The following table contains calculated density of states near the Fermi level and maximum atomic spin moment for 9 crystals that contain manganese. All calculations used BLYP and were run in SIESTA. The crystal structures had previously been relaxed with PBEsol.

```json
[
  {"crystal": "V2MnFe", "structure": "P4/mmm", "DOS within 0.2 eV of the Fermi level (states/eV per atom)": 0.94, "max. spin moment of an atom (μB)": 0.8},
  {"crystal": "MnCo2NiB2", "structure": "Cm", "DOS within 0.2 eV of the Fermi level (states/eV per atom)": 1.00, "max. spin moment of an atom (μB)": 2.0},
  {"crystal": "MnFe6", "structure": "C2/m", "DOS within 0.2 eV of the Fermi level (states/eV per atom)": 0.99, "max. spin moment of an atom (μB)": 2.2},
  {"crystal": "Mn2Ni5Pt", "structure": "P4/mmm", "DOS within 0.2 eV of the Fermi level (states/eV per atom)": 0.95, "max. spin moment of an atom (μB)": 3.2},
  {"crystal": "MnFeNi5Pt", "structure": "P4/mmm", "DOS within 0.2 eV of the Fermi level (states/eV per atom)": 0.74, "max. spin moment of an atom (μB)": 3.2},
  {"crystal": "MnIr", "structure": "CsCl type", "DOS within 0.2 eV of the Fermi level (states/eV per atom)": 0.86, "max. spin moment of an atom (μB)": 3.3},
  {"crystal": "MnCoNiPd", "structure": "Pmm2", "DOS within 0.2 eV of the Fermi level (states/eV per atom)": 0.80, "max. spin moment of an atom (μB)": 3.3},
  {"crystal": "BaYMn2O5", "structure": "P4/mmm", "DOS within 0.2 eV of the Fermi level (states/eV per atom)": 0.30, "max. spin moment of an atom (μB)": 3.5},
  {"crystal": "MnNi2Sn", "structure": "Heusler", "DOS within 0.2 eV of the Fermi level (states/eV per atom)": 0.65, "max. spin moment of an atom (μB)": 3.5}
]
```

As a rule, though not in every case, the density of states near the Fermi level is lower for crystals whose maximum atomic spin moment is larger. MnFe6 and V2MnFe provide a counterexample. The maximum atomic spin moment of MnFe6 is larger (2.2 μB against 0.8 μB), but the density of states near the Fermi level of MnFe6 is higher (0.99 states/eV per atom against 0.94 states/eV per atom). A comparison of MnIr with MnFeNi5Pt gives a further counter-example. Despite its larger maximum atomic spin moment (3.3 μB, against 3.2 μB for MnFeNi5Pt), MnIr shows a density of states near the Fermi level of 0.86 states/eV per atom, which is higher than the value of 0.74 states/eV per atom obtained for MnFeNi5Pt. The density of states near the Fermi level ranges from 0.30 states/eV per atom for BaYMn2O5 to 1.00 states/eV per atom for MnCo2NiB2.